**Calculated volume per atom and density, crystals that contain oxygen**

The following table holds volume per atom and density of 6 crystals that contain oxygen, as computed with PET-OMat-S in UPET. We take the mean atomic mass from the formula, not from the calculations.

| crystal | structure | mean atomic mass (u) | volume per atom (Å³) | density (g/cm³) |
|---|---|---|---|---|
| Ti3SiO8 | C2/m | 25 | 10.0 | 4.152 |
| Si3SnO8 | C2 | 28 | 16.3 | 2.818 |
| TaAlGe2O6 | Fm-3m | 45 | 11.6 | 6.457 |
| BaMo2O6 | P-31m | 47 | 16.0 | 4.901 |
| KHf2FeO6 | Amm2 | 55 | 14.0 | 6.486 |
| Hf3SnO8 | C222 | 65 | 14.2 | 7.622 |

The table shows the density mostly following the mean atomic mass: higher mean atomic mass, higher density. Si3SnO8 and Ti3SiO8 do not fit the tendency. With the higher mean atomic mass (28 u against 25 u), Si3SnO8 still has the lower density (2.818 g/cm³ against 4.152 g/cm³). Si3SnO8 has heavier atoms than Ti3SiO8 and still comes out less dense. Its atoms take up 16.3 Å³ each, against 10.0 Å³ in Ti3SiO8. Since density is mean atomic mass over volume per atom, the extra room decides the comparison. Hf3SnO8 has the highest density in the table, at 7.622 g/cm³, and Si3SnO8 the lowest, at 2.818 g/cm³.